This table gives substitution energy and density of states near the Fermi level for 11 point defects in crystals that contain platinum. None of these values are measured. They come from PBEsol calculations carried out in SIESTA 5.4.2.

```
crystal     crystal structure                                                             defect  substitution energy (eV)  DOS within 0.4 eV of the Fermi level (states/eV per atom)
Pt2Si                  I4/mmm                                         Ge-doped, cell of 24 atoms                     1.218                                                       0.27
ZrTi2PtSi4                 Pm                                         Ag-doped, cell of 32 atoms                     1.557                                                       0.58
Pd4Pt2Si3                Amm2                                         Au-doped, cell of 36 atoms                     1.245                                                       0.17
InHgPt                   P3m1                                         Ge-doped, cell of 36 atoms                     0.355                                                       0.36
Pd2Pt2SiGe                 Cm                                         Sb-doped, cell of 36 atoms                     1.814                                                       0.29
PdPtSi                  I-4m2  Au-doped, +3% biaxial strain in the (001) plane, cell of 24 atoms                     1.148                                                       0.37
LiCdPt6                P4/mmm                                         Ag-doped, cell of 32 atoms                     0.797                                                       0.71
PdPt3Si4                   Pm                                         Fe-doped, cell of 32 atoms                     0.135                                                       0.25
In2Pt            antifluorite                                         Mn-doped, cell of 24 atoms                     2.338                                                       0.43
SrPtSi                  P2_13                                         La-doped, cell of 24 atoms                    -0.269                                                       0.29
Al4CuPt                  I422                                         Si-doped, cell of 24 atoms                     0.310                                                       0.35
```

- The density of states near the Fermi level ranges from 0.17 states/eV per atom for Au-doped Pd4Pt2Si3 to 0.71 states/eV per atom for Ag-doped LiCdPt6.
- We see no clear trend connecting the substitution energy to the density of states near the Fermi level here.
- The mean density of states near the Fermi level is 0.27 states/eV per atom for the 4 crystals that contain palladium and 0.43 states/eV per atom for all others.

For the defects, two points apply: they are neutral, and their energies are for atoms exchanged with the pure elements.